This table summarises the distance to the site's neighbours, change in volume per atom and density of states near the Fermi level of 10 point defects in crystals that contain germanium. The values are not measured but were calculated with r2SCAN in the unnamed code.

```
crystal    crystal structure                      defect  mean distance to neighbours (Å)  change in volume (%)  DOS within 0.4 eV of the Fermi level (states/eV per atom)
Ge3C                    C2/m                    8.33% Sb                           2.2081                 4.370                                                      0.137
Ni8Si7Ge                  Cm                    6.25% Ag                           2.5905                 2.464                                                      0.290
LaIrGe3                 I4mm                    16.7% Ga                           2.6045                -0.148                                                      0.300
GeSn4                   C2/m  Al-doped, cell of 30 atoms                           2.6666                -1.298                                                      0.124
WSiGe                     Cm  Ga-doped, cell of 45 atoms                           2.6761                -0.044                                                      0.168
BaAg2Ge2              I4/mmm                      25% Ga                           2.6839                 0.324                                                      0.367
Pt8Si5Ge3                 Pm  Ga-doped, cell of 32 atoms                           2.6881                -0.384                                                      0.239
Nb5Ge3B             P6_3/mcm                    8.33% Sb                           2.9624                 1.230                                                      0.482
Hf5Ge3              P6_3/mcm  Zr-doped, cell of 32 atoms                           3.2215                 0.236                                                      0.461
Zr5Ge3              P6_3/mcm                       5% Ta                           3.2231                -0.901                                                      0.528
```

As a rule, though with some exceptions, the crystals with a higher density of states near the Fermi level are also those with a larger distance to the site's neighbours. Ni8Si7Ge with 6.25% Ag departs from this tendency. Its density of states near the Fermi level is higher than that of Al-doped GeSn4 (0.290 states/eV per atom against 0.124 states/eV per atom), yet its distance to the site's neighbours is smaller (2.5905 Å against 2.6666 Å). The distance to the site's neighbours is largest for Zr5Ge3 with 5% Ta, at 3.2231 Å, and smallest for Ge3C with 8.33% Sb, at 2.2081 Å.